## Table of Young's modulus and elastic constant C13 for crystals of two elements

The Young's modulus and elastic constant C13 of 10 crystals of two elements were calculated with PET-OMat-S. The program was UPET. The results are in the table. The mean atomic mass does not come from the calculations. It is found from the formula alone.

```
crystal  structure  Young's modulus (GPa)  C13 (GPa)  mean atomic mass (u)
NiPt        P4/mmm                  224.6      170.8                   127
GaP       wurtzite                  117.8       30.9                    50
NaAu2       P6/mmm                   56.8       30.0                   139
LiCl      wurtzite                   24.2       17.6                    21
Al4In       I4/mmm                   42.2       46.2                    45
Co4Rh         I4/m                  208.7      113.9                    68
Co6Ir          R-3                  234.2       68.8                    78
Hf2C     CdI2 type                  132.0       60.5                   123
CaGe2         R-3m                   84.8       26.2                    62
ZnAl4         R-3m                   60.7       61.5                    35
```

NiPt has the highest elastic constant C13 in the table, 170.8 GPa. The lowest elastic constant C13 belongs to LiCl, with 17.6 GPa. The elastic constant C13 and the Young's modulus mostly rise together. A crystal with a higher elastic constant C13 usually has a higher Young's modulus. The trend fails for Al4In and CaGe2. Their elastic constant C13 values are 46.2 GPa and 26.2 GPa. Their Young's modulus values are 42.2 GPa and 84.8 GPa. The Young's modulus of Al4In is lower, although its elastic constant C13 is higher. Compare ZnAl4 and GaP as well. The elastic constant C13 is 61.5 GPa for ZnAl4 and 30.9 GPa for GaP. The higher elastic constant C13 thus belongs to ZnAl4. Even so, the Young's modulus of ZnAl4 (60.7 GPa) is lower than that of GaP (117.8 GPa).